### Minimum optical phonon frequency, elastic constant C13 and elastic constant C44 for crystals of space group I4mm

This table collects 13 crystals of space group I4mm together with their minimum optical phonon frequency, elastic constant C13 and elastic constant C44. The values come from calculations with MACE-MPA-0, run in MACE.

\begin{tabular}{lrrr}
\hline
crystal & min. optical phonon at Γ (cm⁻¹) & C13 (GPa) & C44 (GPa) \\
\hline
Rb6PbO5 & 30 & 19.6 & 13.8 \\
ScGaInSb3 & 29 & 20.4 & 15.4 \\
LaBiTeO2 & 44 & 47.2 & 8.4 \\
BaSrRhO4 & 61 & 61.5 & 38.9 \\
VCoNiSi6 & 137 & 125.5 & 75.0 \\
Hf2TiC2N & 128 & 127.6 & 173.9 \\
Zn2FeRu3Si2 & 111 & 134.8 & 92.2 \\
TiAl2RuW & 114 & 136.6 & 102.1 \\
ZrVMoN3 & 80 & 145.9 & 36.2 \\
Mn2CoNi2 & 99 & 150.5 & 130.6 \\
CoPdRuSi6 & 86 & 154.6 & 56.0 \\
Ir4SiGe3 & 18 & 157.6 & 39.8 \\
CoNiRu & 145 & 170.2 & 148.6 \\
\hline
\end{tabular}

As a general tendency, the elastic constant C44 is higher where the minimum optical phonon frequency is higher. Here is one case that does not fit: the minimum optical phonon frequency is 44 cm⁻¹ for LaBiTeO2 and 18 cm⁻¹ for Ir4SiGe3, while the elastic constant C44 is 8.4 GPa for LaBiTeO2 and 39.8 GPa for Ir4SiGe3, so LaBiTeO2 has the lower elastic constant C44 of the two. The minimum optical phonon frequency runs from 18 cm⁻¹ for Ir4SiGe3 up to 145 cm⁻¹ for CoNiRu.